Crystals of three elements compared by mean nearest-neighbour distance, formation energy and density

Tabulated are calculated mean nearest-neighbour distance, formation energy and density (SevenNet-0, SevenNet) for 10 crystals of three elements. The mean atomic mass is not a calculated result but follows from the formula.

| crystal | structure | mean nearest-neighbour distance (Å) | formation energy (eV/atom) | density (g/cm³) | mean atomic mass (u) |
|---|---|---|---|---|---|
| Ga3As2P | Cm | 2.422 | -0.375 | 4.76 | 65.0 |
| Pd2BiSb | P-6m2 | 2.799 | -0.383 | 10.11 | 135.9 |
| TiSn3O6 | P4/mmm | 2.152 | -1.748 | 6.31 | 50.0 |
| Zr2GeO6 | Immm | 2.128 | -2.518 | 6.02 | 39.0 |
| In2Cd3Ag3 | Fmmm | 3.045 | -0.018 | 8.88 | 111.3 |
| ZrTaW2 | P2/m | 2.770 | 0.037 | 14.64 | 160.0 |
| Al6CoNi2 | P-3m1 | 2.421 | -0.490 | 4.18 | 37.6 |
| Pt2SiGe | Pmn2_1 | 2.464 | -0.609 | 12.48 | 122.7 |
| Zn5Se2S3 | R3m | 2.382 | -0.764 | 4.47 | 58.1 |
| MgPt4Sn | F-43m | 2.823 | -0.442 | 14.22 | 153.9 |

A larger mean nearest-neighbour distance tends to go with a higher formation energy. Counter to this, the formation energy of MgPt4Sn (-0.442 eV/atom) is lower than that of Ga3As2P (-0.375 eV/atom), although MgPt4Sn has the larger mean nearest-neighbour distance (2.823 Å against 2.422 Å). The mean nearest-neighbour distance is largest for In2Cd3Ag3, at 3.045 Å, and smallest for Zr2GeO6, at 2.128 Å.